Here are 8 films that contain fluorine. For each one the table gives the mean nearest-neighbour distance, ionisation energy, surface energy and band gap. These are calculated values, from PBEsol runs in GPAW.

```
crystal	crystal structure	film	mean nearest-neighbour distance (Å)	ionisation energy (eV)	surface energy (J/m²)	band gap (eV)
GaF3(10-10)	R-3c	4.3 Å	1.868	9.92	0.5	4.25
ZnF2(110)	rutile	6.7 Å	1.966	8.38	0.4	3.31
SnF2(001)	P2_12_12_1	12.4 Å	2.074	5.61	0.1	3.36
PbF2(001)	Pnma	7.6 Å	2.342	6.44	0.2	4.34
SrCaF4(101)	P4/mmm	9.7 Å	2.383	7.81	0.4	6.48
SrAgSF(100)	P4/nmm	6.1 Å	2.429	3.71	0.8	0.66
BaSrF4(100)	P4/nmm	8.4 Å	2.485	6.48	0.5	5.60
BaIF(100)	P4/nmm	13.8 Å	2.905	5.18	0.4	3.76
```

Of all the crystals here, GaF3(10-10) has the highest ionisation energy: 9.92 eV. At the other end sits SrAgSF(100), with 3.71 eV. Here ionisation energy and mean nearest-neighbour distance mostly move in opposite directions. A higher ionisation energy usually comes with a smaller mean nearest-neighbour distance. SrCaF4(101) and SnF2(001) break the pattern. With 7.81 eV against 5.61 eV, SrCaF4(101) has the higher ionisation energy. Its mean nearest-neighbour distance of 2.383 Å is larger than the 2.074 Å of SnF2(001).